For 12 crystals of four elements, the minimum optical phonon frequency and Young's modulus were calculated with PBE, using VASP. The values are collected below.

```
crystal	structure	min. optical phonon at Γ (cm⁻¹)	Young's modulus (GPa)
HfSi2SnO8	Cmmm	93	320.48
ZnCd2HgTe4	P3m1	19	37.42
MgCd2Se2S	P-3m1	43	85.27
TaCoRhRu	Pmmm	128	347.43
ZnCdHgTe3	Imm2	25	40.06
Ba2TiPbO6	Amm2	69	141.39
MgCdSeS	Pmm2	65	45.59
Li2CdSiSe4	I-4	57	38.12
Zr2NiPtSn2	R3m	95	170.15
CsBa2AsCl2	P-6m2	25	25.31
Zr2HfCN2	I4mm	144	417.03
MgZn2Te2Se	P3m1	40	49.06
```

No crystal here has a minimum optical phonon frequency above that of Zr2HfCN2, which is 144 cm⁻¹, and none has one below that of ZnCd2HgTe4, which is 19 cm⁻¹. As a tendency, the crystals with the higher minimum optical phonon frequencies are also those with the higher Young's moduli, with some exceptions. MgCdSeS and MgCd2Se2S go the other way. Although the minimum optical phonon frequency of MgCdSeS is higher (65 cm⁻¹ versus 43 cm⁻¹), its Young's modulus of 45.59 GPa is lower than the 85.27 GPa found for MgCd2Se2S. Split by whether they contain tellurium, the crystals give mean minimum optical phonon frequencies of 28 cm⁻¹ (the 3 that do) and 80 cm⁻¹ (the rest).